### Computed formation energy and band gap for crystals of space group Pm that contain arsenic

For 13 crystals of space group Pm that contain arsenic, the formation energy and band gap were calculated with PBEsol using Quantum ESPRESSO 7.5 and are given below. Unlike the other columns, the mean atomic mass comes directly from the formula, not from the calculations.

<table>
<tr><th>crystal</th><th>formation energy (eV/atom)</th><th>mean atomic mass (u)</th><th>band gap (eV)</th></tr>
<tr><td>Cr2Hg4As3I3</td><td>0.0211</td><td>125.98</td><td>0.0</td></tr>
<tr><td>GaIn5Sb3As2P</td><td>-0.1113</td><td>99.16</td><td>0.0</td></tr>
<tr><td>In6Sb2AsP3</td><td>-0.1259</td><td>91.69</td><td>0.0</td></tr>
<tr><td>Al2GaIn5Sb2As6</td><td>-0.1814</td><td>86.93</td><td>0.0</td></tr>
<tr><td>Ga4In4SbAs6P</td><td>-0.1941</td><td>83.78</td><td>0.0</td></tr>
<tr><td>ScTaAlAs</td><td>-0.4875</td><td>81.95</td><td>0.0</td></tr>
<tr><td>Al3GaInAs5</td><td>-0.3485</td><td>64.01</td><td>0.7</td></tr>
<tr><td>AlGa7As5P3</td><td>-0.3574</td><td>61.41</td><td>0.9</td></tr>
<tr><td>Al3GaSbAs2P</td><td>-0.3294</td><td>56.66</td><td>0.6</td></tr>
<tr><td>Al5Ga2InAs6P2</td><td>-0.3942</td><td>56.29</td><td>1.2</td></tr>
<tr><td>Al5GaAs6</td><td>-0.4137</td><td>54.51</td><td>1.3</td></tr>
<tr><td>B6Sb2AsP3</td><td>0.0043</td><td>39.69</td><td>0.4</td></tr>
<tr><td>Al2GaAsN4</td><td>-0.5849</td><td>31.83</td><td>0.2</td></tr>
</table>

Crystals with a higher mean atomic mass tend to have a smaller band gap. Compared with Al2GaAsN4, AlGa7As5P3 has a higher mean atomic mass, 61.41 u against 31.83 u, and nevertheless a larger band gap, 0.9 eV against 0.2 eV.

The calculations leave open whether every crystal listed can be made. A number of them have not been realised outside computation.